For 15 point defects in crystals that contain sodium, the change in volume per atom and distance to the site's neighbours were calculated with PET-MAD-S 1.6 using UPET. The results are given in the table.

```
crystal      crystal structure                      defect  change in volume (%)  mean distance to neighbours (Å)
Na2Ti2Sb2O              I4/mmm                      25% Mg                 -3.88                           2.9747
NaGe3P3                 Pmc2_1  Si-doped, cell of 28 atoms                 -1.32                           2.4049
NaLaMg4Bi4                P2/m                    6.25% Te                 -0.02                           3.1768
NaLiAl2O4                   Pc  Zn-doped, cell of 32 atoms                  0.47                           2.0807
NaPt3B                  P6/mmm                      25% Se                  6.68                           2.3553
NaNO3                     R-3c  Mg-doped, cell of 40 atoms                 -3.31                           2.1147
NaCuAs                P6_3/mmc  Zr-doped, cell of 24 atoms                 -6.46                           2.9640
NaMo3Se3                P6_3/m  Li-doped, cell of 28 atoms                 -0.18                           3.4198
NaGa4                   I4/mmm   W-doped, cell of 25 atoms                  2.67                           3.3812
NaAu2              cubic Laves  Ag-doped, cell of 24 atoms                  0.01                           2.7646
Na4CaCS                  P-6m2  As-doped, cell of 28 atoms                  1.85                           2.9021
Na5Cd2As3               I4/mmm                      10% Ba                  6.75                           3.3662
KNaLi6Pb2O8                 P1  Cd-doped, cell of 36 atoms                  4.01                           2.1709
Na2LiCuSe2               P-6m2  As-doped, cell of 54 atoms                  0.30                           2.3195
BaNaLi4Si2                Pmm2                    6.25% Ga                 -0.41                           2.6376
```

Among the listed crystals, the change in volume per atom is largest for Na5Cd2As3 with 10% Ba (6.75 %) and smallest for Zr-doped NaCuAs (-6.46 %). Within this table, the change in volume per atom cannot be inferred from the distance to the site's neighbours. The two show no clear trend. For NaPt3B with 25% Se and As-doped Na2LiCuSe2, the distance to the site's neighbours differs only slightly (2.3553 Å against 2.3195 Å), whereas the change in volume per atom differs considerably (6.68 % against 0.30 %).